**Computed Debye temperature, volume per atom, minimum optical phonon frequency and elastic constant C11 of elemental crystals**

This table holds 9 elemental crystals. Its columns give the Debye temperature, volume per atom, minimum optical phonon frequency and elastic constant C11. All values came from MEAM calculations in LAMMPS.

| crystal | structure | elastic Debye temperature (K) | volume per atom (Å³) | min. optical phonon at Γ (cm⁻¹) | C11 (GPa) |
|---|---|---|---|---|---|
| Pd | P6_3/mmc | 285 | 14.7 | 62.0 | 277.0 |
| Co | Fd-3m | 474 | 11.5 | 75.1 | 280.6 |
| Pd | hcp | 288 | 14.7 | 86.2 | 283.4 |
| Pd | Fd-3m | 365 | 16.1 | 92.5 | 259.0 |
| Y | hcp | 235 | 33.2 | 97.8 | 78.0 |
| Li | R-3m | 380 | 21.3 | 104.3 | 21.1 |
| Al | hcp | 451 | 16.7 | 119.7 | 129.4 |
| Li | hcp | 377 | 21.3 | 128.8 | 20.8 |
| Mg | hcp | 383 | 23.2 | 139.1 | 63.1 |

The highest elastic constant C11 belonged to Pd (hcp). It came to 283.4 GPa. The lowest belonged to Li (hcp), at 20.8 GPa. Minimum optical phonon frequency and elastic constant C11 tended to move in opposite directions. A higher minimum optical phonon frequency usually came with a lower elastic constant C11.

An exception appeared with Pd (hcp). Its minimum optical phonon frequency of 86.2 cm⁻¹ exceeded the 62.0 cm⁻¹ of Pd (P6_3/mmc). Its elastic constant C11 of 283.4 GPa was nonetheless higher than that of Pd (P6_3/mmc), which was 277.0 GPa. The mean elastic constant C11 was 273.1 GPa for the 3 crystals that contain palladium. It was 98.8 GPa for all other crystals.